The table below lists 17 crystals of three elements with their Young's modulus and maximum zone-centre phonon frequency without LO shift, all calculated with rVV10 in the unnamed code.

```
crystal    structure  Young's modulus (GPa)  max. phonon at Γ, no LO shift (cm⁻¹)
Sn3Te5Se          R3                  24.43                                   138
PtWTe4          P2/m                  56.26                                   175
CdSnS2        P4/mmm                  75.10                                   179
GeSnSe2       Pmn2_1                  38.26                                   202
Bi2Sb2S3        R-3m                  55.18                                   232
W4Te7Se         P3m1                  71.59                                   255
Ag2WSe4        I-42m                  33.89                                   269
NbTeSe         P-3m1                  55.50                                   277
Mo4Te7Se        P3m1                  66.32                                   293
TiMo3Se8       P-6m2                  66.16                                   323
HfPtS4          P2/m                  57.49                                   332
WMoSe6          Amm2                  51.93                                   334
Ge3As2P         C2/m                  61.01                                   334
GeSnO2          P4mm                  52.19                                   443
WMoS4          P-6m2                  92.47                                   444
WMoO6             Pm                 116.75                                  1001
H16Se2C11        P-1                  11.84                                  3030
```

The highest Young's modulus in the table belongs to WMoO6 (116.75 GPa), and the lowest to H16Se2C11 (11.84 GPa). We see no clear link between the maximum zone-centre phonon frequency without LO shift and the Young's modulus for these crystals.